We computed volume per atom, band gap and density with WC in GPAW 26.7.0 for 6 crystals that contain nitrogen, and the table gives the results.

```json
[
  {"crystal": "Zr3N4", "structure": "Fd-3m", "volume per atom (Å³)": 13.316, "band gap (eV)": 0.498, "density (g/cm³)": 5.9},
  {"crystal": "Al4PN3", "structure": "P-43m", "volume per atom (Å³)": 12.666, "band gap (eV)": 0.000, "density (g/cm³)": 3.0},
  {"crystal": "Hf4Al2CN", "structure": "P-3m1", "volume per atom (Å³)": 15.941, "band gap (eV)": 0.000, "density (g/cm³)": 10.3},
  {"crystal": "Sn3N4", "structure": "I-43d", "volume per atom (Å³)": 14.584, "band gap (eV)": 0.292, "density (g/cm³)": 6.7},
  {"crystal": "Ga4PN3", "structure": "P-43m", "volume per atom (Å³)": 13.767, "band gap (eV)": 0.000, "density (g/cm³)": 5.3},
  {"crystal": "In4PN3", "structure": "P-43m", "volume per atom (Å³)": 17.620, "band gap (eV)": 0.000, "density (g/cm³)": 6.3}
]
```

The highest density in the table belongs to Hf4Al2CN (10.3 g/cm³), the lowest to Al4PN3 (3.0 g/cm³). The volume per atom and the density tend to go up together: where the volume per atom is larger, the density is mostly higher as well. Look at Ga4PN3 and Zr3N4 to see that the rule is not strict: Ga4PN3 has a larger volume per atom (13.767 Å³ against 13.316 Å³), but a lower density (5.3 g/cm³ against 5.9 g/cm³). In g/cm³, the density is 1.6605 times the mean atomic mass in u divided by the volume per atom in Å³. Here the density increases step by step as one element moves down its group: Al4PN3 3.0 g/cm³, Ga4PN3 5.3 g/cm³, In4PN3 6.3 g/cm³. A mean density of 4.9 g/cm³ holds for the 3 crystals that contain phosphorus, while the rest average 7.6 g/cm³. Band gaps calculated with WC are usually smaller than measured ones.